For 10 crystals that contain oxygen, the volume per atom and density were calculated with CHGNet 0.3.0+D3(BJ) using the chgnet package, and the results are collected in the following table. Derived from the formula alone, the mean atomic mass is not a calculated result.

| crystal | structure | volume per atom (Å³) | mean atomic mass (u) | density (g/cm³) |
|---|---|---|---|---|
| SiO2 | Pbcn | 7.715 | 20.03 | 4.3 |
| TiO2 | I4_1/amd | 11.467 | 26.62 | 3.9 |
| TiO2 | Pbcn | 10.328 | 26.62 | 4.3 |
| Ga2O3 | R-3 | 10.346 | 37.49 | 6.0 |
| AlInO3 | Imma | 10.124 | 37.96 | 6.2 |
| HfTi2GeO8 | P2 | 11.919 | 39.57 | 5.5 |
| ZrHfO4 | P-4m2 | 11.241 | 55.62 | 8.2 |
| NdOF | R-3m | 14.933 | 59.75 | 6.6 |
| HfWO5 | Cc | 12.489 | 63.19 | 8.4 |
| HfO2 | P4_2/nmc | 11.141 | 70.16 | 10.5 |

Of all the entries, HfO2 reaches the highest density and TiO2 (I4_1/amd) the lowest density, at 10.5 g/cm³ and 3.9 g/cm³ respectively. Where the mean atomic mass is higher, the density is mostly higher too. For TiO2 (I4_1/amd) and SiO2 the tendency does not hold. With 26.62 u, the mean atomic mass of TiO2 (I4_1/amd) is higher than the 20.03 u of SiO2, yet its density, 3.9 g/cm³, is lower than 4.3 g/cm³. Despite having heavier atoms, TiO2 (I4_1/amd) is less dense than SiO2. This follows entirely from the room those atoms occupy: 11.467 Å³ per atom, whereas SiO2 needs only 7.715 Å³. The 4 crystals that contain hafnium have a mean density of 8.2 g/cm³, the others one of 5.2 g/cm³.